**Results for crystals of three elements: band gap and effective hole mass**

Values of band gap and effective hole mass for 9 crystals of three elements are given below. They were calculated with VASP at the r2SCAN level. The crystal structures were relaxed beforehand with r2SCAN+rVV10. Mean atomic mass comes from the chemical formula, not from the calculations.

```
crystal    structure  band gap (eV)  hole mass (mₑ)  mean atomic mass (u)
NiPS3           C2/m            1.4             1.0                 37.17
GeSnS3        P2_1/c            1.7             0.7                 57.50
MgPbO2          P4mm            2.2             1.3                 65.88
CdSn5S6           Pm            0.7             0.3                 74.86
MgSnSe2       P4/nmm            0.5             0.9                 75.24
ZnPbS2          P3m1            1.0             0.6                 84.17
Ge2Sb2Se5      P-3m1            0.3             0.2                 87.07
Ge3PbSe4          Pm            0.9             0.5                 92.62
Ge2Bi2Se5      P-3m1            0.6             0.2                106.45
```

Mean effective hole mass: 0.4 mₑ for the 4 crystals that contain germanium, 0.8 mₑ for the rest. Where the effective hole mass is larger, the mean atomic mass is mostly lower. The tendency does not hold for ZnPbS2 and CdSn5S6. Here ZnPbS2 has the larger effective hole mass, 0.6 mₑ against 0.3 mₑ, but a higher mean atomic mass, 84.17 u against 74.86 u.